# Calculated linear thermal expansion coefficient at 300 K and band gap of crystals that contain antimony

We look at 6 crystals that contain antimony in this table. The columns hold the linear thermal expansion coefficient at 300 K and band gap. Every value was calculated with Quantum ESPRESSO 7.5 using PBEsol.

```
crystal,structure,linear thermal expansion at 300 K (×10⁻⁶/K),band gap (eV)
AuSb2,Pa-3,9.50,0.00
Li2PtSb,F-43m,16.69,0.00
MgNiSb,half-Heusler,13.07,0.00
TiIrSb,half-Heusler,6.48,0.81
AlSb,wurtzite,3.60,0.97
BaSb2O6,P-31m,5.37,3.00
```

The linear thermal expansion coefficient at 300 K and the band gap tend to move in opposite directions in this table. A crystal with a larger linear thermal expansion coefficient at 300 K will most often have a smaller band gap. A few may break the pattern. Here is a case that breaks the rule. BaSb2O6 has a linear thermal expansion coefficient at 300 K of 5.37 ×10⁻⁶/K, AlSb one of 3.60 ×10⁻⁶/K. So the linear thermal expansion coefficient at 300 K is larger for BaSb2O6. Its band gap is 3.00 eV, though, and that is larger than 0.97 eV for AlSb.